### Change in volume per atom, gap between filled and empty levels, maximum atomic spin moment and distance to the site's neighbours of iron-doped crystals that contain nitrogen

For 6 iron-doped crystals that contain nitrogen, the change in volume per atom, gap between filled and empty levels, maximum atomic spin moment and distance to the site's neighbours were obtained from PBE calculations carried out with VASP, and the results are collected in the following table.

```
crystal     crystal structure                      defect  change in volume (%)  gap between filled and empty levels (eV)  max. spin moment of an atom (μB)  mean distance to neighbours (Å)
GaInN2                   P3m1  Fe-doped, cell of 36 atoms                 0.113                                     0.000                               3.7                             2.02
Si3N4                    P31c  Fe-doped, cell of 28 atoms                 1.857                                     0.169                               3.1                             1.87
GaAlN2                 Pmc2_1  Fe-doped, cell of 32 atoms                 0.094                                     1.136                               3.8                             1.98
Sc3Al2InN6               P3m1  Fe-doped, cell of 36 atoms                -1.257                                     1.176                               3.7                             1.97
Al3InN4                 P-43m  Fe-doped, cell of 32 atoms                -1.961                                     1.198                               3.7                             1.98
Al2GaN3                    R3  Fe-doped, cell of 48 atoms                 0.058                                     1.242                               3.7                             1.97
```

A larger gap between filled and empty levels is usually accompanied by a smaller change in volume per atom in this table. Not every crystal fits. Fe-doped Si3N4 has a larger gap between filled and empty levels than Fe-doped GaInN2 (0.169 eV against 0.000 eV), but a larger change in volume per atom (1.857 % against 0.113 %).